The table below lists the mean nearest-neighbour distance and surface energy of 9 films with (11-20) faces, all calculated with PET-MAD-S 1.6+D3(BJ) in UPET 0.3.1.

| crystal | crystal structure | film | mean nearest-neighbour distance (Å) | surface energy (J/m²) |
|---|---|---|---|---|
| ZnSiN2(11-20) | P3m1 | 4.6 Å | 1.74 | 1.7 |
| HfSiC2(11-20) | P3m1 | 6.6 Å | 1.93 | 2.0 |
| Al2CS(11-20) | P3m1 | 3.4 Å | 1.95 | 1.2 |
| ZnS(11-20) | P6_3mc | 7.6 Å | 2.26 | 0.7 |
| Zn2Cd3Se2S3(11-20) | R3m | 6.1 Å | 2.40 | 0.6 |
| AlGaIn2P4(11-20) | P3m1 | 10.1 Å | 2.40 | 0.8 |
| In5As3P2(11-20) | R3m | 8.6 Å | 2.56 | 0.7 |
| GaInSb2(11-20) | R3m | 6.7 Å | 2.68 | 0.6 |
| ZnCd2Te3(11-20) | P3m1 | 6.8 Å | 2.69 | 0.4 |

No crystal here has a mean nearest-neighbour distance above that of ZnCd2Te3(11-20), 2.69 Å, and none falls below that of ZnSiN2(11-20), 1.74 Å. Crystals with a higher surface energy mostly have a smaller mean nearest-neighbour distance. Compare AlGaIn2P4(11-20) with ZnS(11-20). The surface energy is higher for AlGaIn2P4(11-20), 0.8 J/m² against 0.7 J/m², and still the mean nearest-neighbour distance of AlGaIn2P4(11-20) is larger: 2.40 Å against 2.26 Å.